Here are 9 crystals of space group P6/mmm with their maximum zone-centre phonon frequency without LO shift, elastic constant C33 and Poisson's ratio. Every value comes from a MACE-MPA-0 calculation run in MACE.

| crystal | max. phonon at Γ, no LO shift (cm⁻¹) | C33 (GPa) | Poisson's ratio |
|---|---|---|---|
| VCo6Si6 | 453.55 | 402.4 | 0.277 |
| GaIr3Ge2 | 236.99 | 335.5 | 0.330 |
| GaCo3Ge2 | 306.79 | 324.4 | 0.272 |
| GaRh3Ge2 | 246.32 | 299.8 | 0.307 |
| MnB2 | 868.52 | 275.8 | 0.221 |
| MgGa6Fe6 | 276.00 | 248.8 | 0.272 |
| ThCu2 | 176.62 | 131.7 | 0.359 |
| YGa2 | 256.37 | 80.3 | 0.211 |
| BaPb5 | 93.99 | 41.5 | 0.326 |

ThCu2 has the highest Poisson's ratio in the table, at 0.359, and YGa2 the lowest, at 0.211. Crystals with a higher Poisson's ratio tend to have a lower maximum zone-centre phonon frequency without LO shift, though not in every case. Compare VCo6Si6 with YGa2. VCo6Si6 has a higher Poisson's ratio, 0.277 against 0.211, and still its maximum zone-centre phonon frequency without LO shift, at 453.55 cm⁻¹, is higher than that of YGa2, at 256.37 cm⁻¹.